This memo reports minimum optical phonon frequency, band gap and density for 7 crystals that contain tungsten. All values come from r2SCAN+D3(BJ) calculations in VASP 6.6.1.

| crystal | structure | min. optical phonon at Γ (cm⁻¹) | band gap (eV) | density (g/cm³) |
|---|---|---|---|---|
| WO2 | R3m | 498.48 | 1.132 | 10.5 |
| W2Te2SeS | P3m1 | 22.69 | 0.588 | 9.2 |
| WSeS | P6_3mc | 24.50 | 1.052 | 8.5 |
| WS2 | P6_3/mmc | 25.97 | 1.125 | 7.6 |
| W2Mo2Se3S5 | P3m1 | 17.94 | 0.409 | 7.0 |
| W2MoS6 | P3m1 | 22.35 | 0.910 | 6.8 |
| WMoS4 | P-6m2 | 29.27 | 0.980 | 6.3 |

The minimum optical phonon frequency ranges from 17.94 cm⁻¹ for W2Mo2Se3S5 up to 498.48 cm⁻¹ for WO2. The band gap and the minimum optical phonon frequency mostly increase together across the table. WSeS and WMoS4 go the other way. WSeS has the larger band gap, 1.052 eV against 0.980 eV, and still its minimum optical phonon frequency is lower, 24.50 cm⁻¹ against 29.27 cm⁻¹. With a band gap of 1.132 eV for WO2 and 1.125 eV for WS2, the two match closely, yet their minimum optical phonon frequencies differ clearly: 498.48 cm⁻¹ against 25.97 cm⁻¹.